Calculated work function and density of states near the Fermi level of films that contain tin

So far I have finished 10 films that contain tin. The table shows their work function and density of states near the Fermi level, all calculated with revPBE in GPAW 26.7.0. I did not relax the structures in this step. They come from an earlier relaxation with PBEsol.

```
crystal,crystal structure,film,work function (eV),DOS within 0.2 eV of the Fermi level (states/eV per atom)
CuSn4(110),Ccce,5.6 Å,4.14,0.394
Si13Sn2C5(11-20),–,"8 Å, Sn at the surface",3.87,0.259
Al4Cu3Sn2(110),–,"12 Å, Sn at the surface",4.16,0.317
Si2GeSn(010),Cm,5.1 Å,4.04,0.455
ZnSnTeC(11-20),R3m,5.7 Å,4.38,0.363
In6Sn(110),C2/m,9.7 Å,3.74,0.408
AuSn2(111),fluorite,3.9 Å,4.03,0.560
PtSn(11-20),NiAs type,4.1 Å,4.38,0.551
WSnTe2S2(110),Imm2,16.1 Å,4.67,0.263
In2Sn(001),–,"7 Å, In at the surface",3.88,0.479
```

I find the highest density of states near the Fermi level for AuSn2(111), at 0.560 states/eV per atom, and the lowest density of states near the Fermi level for Si13Sn2C5(11-20), at 0.259 states/eV per atom. The values of density of states near the Fermi level do not follow the work function in any obvious way. I compared Si13Sn2C5(11-20) and In2Sn(001), whose work function is almost the same at 3.87 eV and 3.88 eV. Their density of states near the Fermi level, however, is clearly different, 0.259 states/eV per atom for the first and 0.479 states/eV per atom for the second.